## Transverse speed of sound, bulk modulus and volume per atom in crystals that contain hafnium, computed values

For 13 crystals that contain hafnium, transverse speed of sound, bulk modulus and volume per atom were computed using PBE in VASP 6.6.1, and the results are collected below.

| crystal | transverse speed of sound (km/s) | bulk modulus (GPa) | volume per atom (Å³) |
|---|---|---|---|
| HfTiN2 (P4/nmm) | 4.1 | 257.4 | 10.78 |
| Zr2HfN3 (Immm) | 4.0 | 255.0 | 11.98 |
| HfSi3O8 (P2/m) | 5.2 | 254.9 | 9.15 |
| Hf4C3N (Pm-3m) | 3.9 | 249.6 | 12.32 |
| HfAlC2 (P4/mmm) | 3.6 | 199.3 | 11.54 |
| Hf2SiSnO8 (P2) | 3.3 | 195.9 | 11.14 |
| SrHfAl2O6 (P4/mmm) | 4.4 | 194.0 | 10.22 |
| KLaHf2O6 (Fm-3m) | 3.6 | 169.3 | 14.07 |
| Sr2HfTiO6 (Fm-3m) | 4.0 | 166.1 | 13.17 |
| Hf3Si3N8 (R3) | 2.8 | 155.4 | 11.84 |
| HfS (WC type) | 3.1 | 153.8 | 17.17 |
| MgHf2O5 (Cmcm) | 3.0 | 151.5 | 13.44 |
| HfVSi2 (Pmmm) | 2.7 | 139.2 | 15.33 |

At 5.2 km/s, the transverse speed of sound of HfSi3O8 is the highest in the set, while HfVSi2 sits at the bottom with 2.7 km/s. A higher bulk modulus tends to come with a higher transverse speed of sound in this set. Hf4C3N and SrHfAl2O6 go against this: Hf4C3N has the higher bulk modulus (249.6 GPa against 194.0 GPa), yet its transverse speed of sound is lower, 3.9 km/s against 4.4 km/s. Compare Hf2SiSnO8 and SrHfAl2O6. Their bulk moduli almost match (195.9 GPa, 194.0 GPa), while their transverse speeds of sound differ clearly (3.3 km/s, 4.4 km/s).